VASP 6.6.1 calculations at the PBE+D3(BJ) level gave the layer spacing, mean nearest-neighbour distance and energy above the bulk of the 13 sheets that contain yttrium listed here.

| crystal | form | layer spacing (Å) | mean nearest-neighbour distance (Å) | energy above the bulk (J/m²) |
|---|---|---|---|---|
| LaYGeI2 | 3 layers | 10.5892 | 3.057 | 0.3 |
| YBiTe3 | 2 layers | 10.3365 | 3.040 | 0.6 |
| YBiI6 | 2 layers | 6.8977 | 3.033 | 0.2 |
| Y2Bi2Te3Se3 | 2 layers | 10.0142 | 2.928 | 0.6 |
| GdYBr6 | 2 layers | 6.3995 | 2.801 | 0.2 |
| Y2Se3 | 2 layers | 9.4916 | 2.793 | 0.3 |
| YCl | 2 layers | 9.3548 | 2.763 | 0.2 |
| YInCl2 | 2 layers | 9.0447 | 2.748 | 0.3 |
| YInSe2S | 2 layers | 9.2701 | 2.703 | 0.4 |
| YZrCl2 | 2 layers | 9.1177 | 2.690 | 0.3 |
| YInTe2Cl2 | 2 layers | 6.5636 | 2.673 | 0.2 |
| YCl3 | 2 layers | 5.9985 | 2.642 | 0.2 |
| YCBr | 2 layers | 9.8142 | 2.175 | 0.3 |

The layer spacing ranges from 5.9985 Å for YCl3 to 10.5892 Å for LaYGeI2. The energy above the bulk tends to be higher where the layer spacing is larger. One exception: LaYGeI2 has a larger layer spacing than YInSe2S (10.5892 Å against 9.2701 Å), while its energy above the bulk is lower (0.3 J/m² against 0.4 J/m²). YCl (9.3548 Å) and YInSe2S (9.2701 Å) nearly match in layer spacing. In energy above the bulk they differ clearly, 0.2 J/m² against 0.4 J/m².